In this table you will find 6 point defects in crystals that contain sulfur. I computed their gap between filled and empty levels and maximum atomic spin moment with PBE+D4, running CP2K 2026.2. The geometries used here come from an earlier relaxation with PBEsol, which is a different method.

| crystal | crystal structure | defect | gap between filled and empty levels (eV) | max. spin moment of an atom (μB) |
|---|---|---|---|---|
| Cd3Hg3Te3Se2S | Cm | Te-on-Hg antisite (site 2 of 2), cell of 36 atoms | 0.03 | 0.00 |
| In6TeSe3S2 | – | P-doped, sheet, cell of 36 atoms | 0.21 | 0.49 |
| ZnS | wurtzite | Zn vacancy, cell of 35 atoms | 0.00 | 0.00 |
| Cs4Au6S5 | P31m | Au vacancy, cell of 29 atoms | 0.05 | 0.32 |
| Ga4SeS3 | Pm | Ga interstitial, cell of 33 atoms | 0.02 | 0.30 |
| Zn2SeS | R3m | Zn vacancy (next to 3 S and 1 Se), cell of 27 atoms | 0.00 | 0.00 |

Where the gap between filled and empty levels is larger, the maximum atomic spin moment is mostly larger as well. Not every pair fits. For the Te-on-Hg antisite in Cd3Hg3Te3Se2S and the Ga interstitial in Ga4SeS3 the gap between filled and empty levels is 0.03 eV and 0.02 eV, the maximum atomic spin moment 0.00 μB and 0.30 μB, so the Te-on-Hg antisite in Cd3Hg3Te3Se2S has the smaller maximum atomic spin moment in spite of its larger gap between filled and empty levels.